For 9 crystals of the CdI2 type we calculated the shortest interatomic distances with PBE+D3(BJ), using the unnamed plane-wave code, and collected the results in the table below. The mean atomic mass is included for reference. It follows from the formula and involves no calculation of the crystal.

| crystal | shortest distance (Å) | mean atomic mass (u) |
|---|---|---|
| SiO2 | 1.801 | 20 |
| NbH2 | 1.938 | 32 |
| MgH2 | 1.959 | 9 |
| TaO2 | 2.078 | 71 |
| MnF2 | 2.147 | 31 |
| CeO2 | 2.268 | 57 |
| PtSe2 | 2.526 | 118 |
| BeI2 | 2.658 | 88 |
| SiTe2 | 2.711 | 94 |

As a rule, the shortest interatomic distance is larger where the mean atomic mass is higher. This is a tendency, not a strict law. SiO2 and MgH2 are an example where the tendency fails: the mean atomic mass of SiO2 is higher (20 u against 9 u), and still its shortest interatomic distance, 1.801 Å, is smaller than the 1.959 Å found for MgH2. The shortest interatomic distance ranges from 1.801 Å for SiO2 to 2.711 Å for SiTe2.